## Worked example with point defects in crystals that contain aluminium and their maximum shift of a host atom and defect formation energy

Each row of the table below is one of 13 point defects in crystals that contain aluminium. The columns give the maximum shift of a host atom and defect formation energy, which we calculated with PET-OMAD-S in UPET.

```
crystal     crystal structure                                                                         defect  max. shift of a host atom (Å)  defect formation energy (eV)
ZrAl3                  I4/mmm                                     Al vacancy (site 1 of 3), cell of 39 atoms                           0.07                         1.606
Al6GaAs6P                Imm2                                              Ga interstitial, cell of 29 atoms                           1.68                         2.272
AlCu6Sn                  Pmm2                                     Cu vacancy (site 2 of 4), cell of 31 atoms                           0.13                         0.663
Nb3Al5                   Pmmm                                     Al vacancy (site 1 of 4), cell of 31 atoms                           0.08                         2.055
TiTaAl6                  Cmmm                                                   Ta vacancy, cell of 31 atoms                           0.13                         2.050
AlAuSb4O12               P2/m                                     Sb vacancy (site 1 of 2), cell of 35 atoms                           0.51                         5.044
AlCu2Sn                 P-6m2                                            Cu-on-Al antisite, cell of 32 atoms                           0.03                         1.137
AlCu                     R-3m                                                   Al vacancy, cell of 31 atoms                           0.06                         1.276
AlAs              zinc blende                                              Li interstitial, cell of 55 atoms                           0.06                        -0.730
Al3Ga3PN5                P3m1                                P-on-N antisite (site 1 of 5), cell of 36 atoms                           0.61                         2.628
Al5Ni3                   C2/m                           Al vacancy (next to 7 Al and 5 Ni), cell of 31 atoms                           0.76                         1.439
LiAl                 I4_1/amd  Al-on-Li antisite, −0.75% biaxial strain in the (001) plane, cell of 32 atoms                           0.03                         0.839
AlRu                CsCl type                                                   Ru vacancy, cell of 31 atoms                           0.01                         0.081
```

When we sorted the crystals by defect formation energy, the maximum shift of a host atom mostly rose along with it: where the defect formation energy was higher, the maximum shift of a host atom was usually larger too. The trend did not hold for every pair. The Al vacancy in Nb3Al5 had the higher defect formation energy (2.055 eV against 1.439 eV), yet its maximum shift of a host atom (0.08 Å) was smaller than that of the Al vacancy in Al5Ni3 (0.76 Å). The highest defect formation energy in the table belonged to the Sb vacancy in AlAuSb4O12, with 5.044 eV, and the lowest to the Li interstitial in AlAs, with -0.730 eV.

The defects we considered were neutral. Their energies referred to atoms exchanged with the pure elements.